**Comparison of shear modulus and bulk modulus across crystals that contain indium**

The following values of shear modulus and bulk modulus were computed for 16 crystals that contain indium. All calculations were performed with PET-OMAD-S in UPET 0.3.1.

| crystal | shear modulus (GPa) | bulk modulus (GPa) |
|---|---|---|
| AlGa2In2N5 (C222) | 74.55 | 160.99 |
| InAlN2 (Pmn2_1) | 82.71 | 160.44 |
| YIn3N4 (Pm-3m) | 100.20 | 158.62 |
| AlIn5N6 (P3m1) | 53.02 | 140.60 |
| GaIn4N5 (Imm2) | 56.69 | 137.30 |
| InB3Sb4 (Pmm2) | 47.21 | 80.05 |
| MgAlInS4 (Imma) | 26.23 | 73.04 |
| In3BAs2P2 (Pmm2) | 33.41 | 68.85 |
| AlIn3Sb2N2 (Pmm2) | 10.46 | 64.67 |
| In2CdSnAs3P (Cc) | 24.93 | 54.91 |
| In3SbP2 (P3m1) | 24.25 | 53.62 |
| Ga2In2SbAs3 (Pmm2) | 26.35 | 53.56 |
| In4Cu (Ccce) | 6.52 | 51.74 |
| Al3GaInSb5 (Cm) | 25.83 | 48.76 |
| AlIn4Sb3As2 (R3m) | 22.25 | 46.31 |
| AlInAg2Te4 (I-4) | 16.02 | 44.16 |

Crystals with a higher shear modulus are generally found to have a higher bulk modulus as well, although the trend is not followed in every case. The trend does not hold for Al3GaInSb5 and AlIn3Sb2N2: although Al3GaInSb5 has the higher shear modulus of the two (25.83 GPa against 10.46 GPa), its bulk modulus of 48.76 GPa is lower than the 64.67 GPa of AlIn3Sb2N2.